Calculated minimum direct gap, electron affinity and mean nearest-neighbour distance of films with (10-10) faces

For this exercise I calculated the minimum direct gap, electron affinity and mean nearest-neighbour distance of 13 films with (10-10) faces with PBE, running GPAW, and collected the results in the table below.

```
crystal	crystal structure	film	minimum direct gap (eV)	electron affinity (eV)	mean nearest-neighbour distance (Å)
BN(10-10)	wurtzite	13.3 Å	4.65	2.60	1.52
ScAl3O6(10-10)	P-3m1	8.2 Å	3.14	3.11	1.86
K2PtF6(10-10)	P-3m1	10.2 Å	2.53	3.31	2.15
ZnS(10-10)	wurtzite	6.7 Å	2.34	3.68	2.27
AlAuO2(10-10)	P6_3/mmc	5.1 Å	2.16	4.46	1.92
Mg3Cd3Te2SeS3(10-10)	P31m	13.0 Å	1.77	4.18	2.53
CuI(10-10)	wurtzite	7.4 Å	1.53	3.16	2.56
Cd2SeS(10-10)	–	8 Å, S at the surface	1.48	4.48	2.52
CdTe(10-10)	wurtzite	8.1 Å	1.39	3.94	2.78
CdS(10-10)	P6_3mc	10.9 Å	1.17	4.60	2.49
GaAs(10-10)	wurtzite	7.0 Å	1.13	3.90	2.45
HgTe(10-10)	P3_221	6.9 Å	0.77	4.12	2.75
NaNbS2(10-10)	P6_3/mmc	5.9 Å	0.38	4.03	2.53
```

No crystal in the table has a mean nearest-neighbour distance above that of CdTe(10-10) (2.78 Å) or below that of BN(10-10) (1.52 Å). A larger minimum direct gap tends to come with a smaller mean nearest-neighbour distance here, although the pattern is not strict. Among the exceptions I count CuI(10-10) and GaAs(10-10). Here the crystal with the larger minimum direct gap, CuI(10-10) (1.53 eV against 1.13 eV), has the larger mean nearest-neighbour distance (2.56 Å against 2.45 Å).